**Computed formation energy, mean nearest-neighbour distance, density and density of states near the Fermi level of crystals of four elements**

Calculated with rev-vdW-DF2 in CP2K 2026.2, the formation energy, mean nearest-neighbour distance, density and density of states near the Fermi level of 15 crystals of four elements are collected in the table below.

```
crystal     structure  formation energy (eV/atom)  mean nearest-neighbour distance (Å)  density (g/cm³)  DOS within 0.2 eV of the Fermi level (states/eV per atom)
Cs2ScTlCl6     P4/mmm                     -1.9462                                2.830            3.643                                                       0.18
TaNbSe2S2          Cm                     -1.0486                                2.512            6.533                                                       0.70
NbMoSe2S2          Cm                     -0.9424                                2.485            5.696                                                       0.55
ScNbTe2Se2      P-6m2                     -0.7868                                2.763            5.762                                                       1.03
TiNbAlC         P-6m2                     -0.7123                                2.316            5.276                                                       0.34
HfMoTe3S         P3m1                     -0.7027                                2.722            7.208                                                       0.29
HfPtTe2Se2       P2/m                     -0.6675                                2.671            8.320                                                       0.27
NbSnSe2S2        P3m1                     -0.5489                                2.617            5.362                                                       0.56
TiTaVB3          Imm2                     -0.5372                                2.198            7.795                                                       0.29
Al2InAsN2       I-4m2                     -0.4711                                2.098            4.669                                                       0.17
NbAlTe2Se2      P-6m2                     -0.4011                                2.719            5.950                                                       1.15
ReSnSeS3         P3m1                     -0.1714                                2.548            6.311                                                       0.43
W2MoSi4Ge2       Fmm2                     -0.1662                                2.619            9.289                                                       0.14
InGe2SbTe5        R3m                     -0.1623                                2.956            5.977                                                       0.25
SiSnPbC           R3m                      0.2262                                2.278            7.328                                                       0.38
```

Mean nearest-neighbour distance ranges from 2.098 Å for Al2InAsN2 to 2.956 Å for InGe2SbTe5. No clear relation between mean nearest-neighbour distance and formation energy can be seen in this table.